**Calculated maximum shift of a host atom and defect formation energy of point defects in crystals that contain zirconium**

Using UPET 0.3.1 with PET-MAD-S 1.6, I obtained maximum shift of a host atom and defect formation energy for 8 point defects in crystals that contain zirconium. These are listed in the table.

\begin{tabular}{lrrrr}
\hline
crystal & crystal structure & defect & max. shift of a host atom (Å) & defect formation energy (eV) \\
\hline
ZrTi3Mo4Si8 & C2 & C interstitial, cell of 33 atoms & 0.355 & 0.5 \\
ZrSnSe4 & – & Se-on-Sn antisite, sheet, cell of 36 atoms & 0.076 & 1.9 \\
ZrAg & R-3m & Ag-on-Zr antisite, cell of 32 atoms & 0.043 & -0.7 \\
ZrNb3B8 & P6/mmm & Zr-on-Nb antisite, cell of 24 atoms & 0.016 & -0.9 \\
Zr3N4 & I-43d & F interstitial, cell of 29 atoms & 2.117 & 0.1 \\
ZrVP & Pnma & V-on-P antisite, cell of 24 atoms & 0.070 & 4.6 \\
ZrPt4MoSi6 & Pm & Pt interstitial, cell of 25 atoms & 0.502 & 1.7 \\
ZrRe2 & P6\_3/mmc & Zr vacancy, cell of 35 atoms & 0.228 & 3.8 \\
\hline
\end{tabular}

I find the largest maximum shift of a host atom for the F interstitial in Zr3N4 (2.117 Å) and the smallest for the Zr-on-Nb antisite in ZrNb3B8 (0.016 Å). Within this set, the defect formation energy does not follow the maximum shift of a host atom in any recognizable manner. All defects are taken as neutral. Their energies refer to atoms exchanged with the pure elements.